For 9 single layers, the table gives the mean nearest-neighbour distance and ionisation energy as PBEsol calculations in VASP yield them.

```
crystal,mean nearest-neighbour distance (Å),ionisation energy (eV)
SbAsO4,1.7617,6.7
ZrSn2Se6,2.6926,5.9
NiHgCl4,2.4205,6.7
La2GeBr2,3.0462,4.7
Hf3Se5S,2.5946,5.6
AgBr,2.7037,6.3
MoO3,1.7614,8.5
ZnCl2,2.4475,7.7
HfSn3Se8,2.6890,6.0
```

At the top of the range in mean nearest-neighbour distance stands La2GeBr2 with 3.0462 Å. At the bottom stands MoO3 with 1.7614 Å. The mean nearest-neighbour distance and the ionisation energy mostly move in opposite directions in this table. Compare AgBr with Hf3Se5S: the mean nearest-neighbour distance of AgBr, 2.7037 Å, exceeds that of Hf3Se5S, 2.5946 Å, yet the ionisation energy of AgBr, 6.3 eV, is higher than the 5.6 eV of Hf3Se5S. The mean nearest-neighbour distance hardly separates SbAsO4 from MoO3, at 1.7617 Å and 1.7614 Å, while the ionisation energy does, at 6.7 eV and 8.5 eV.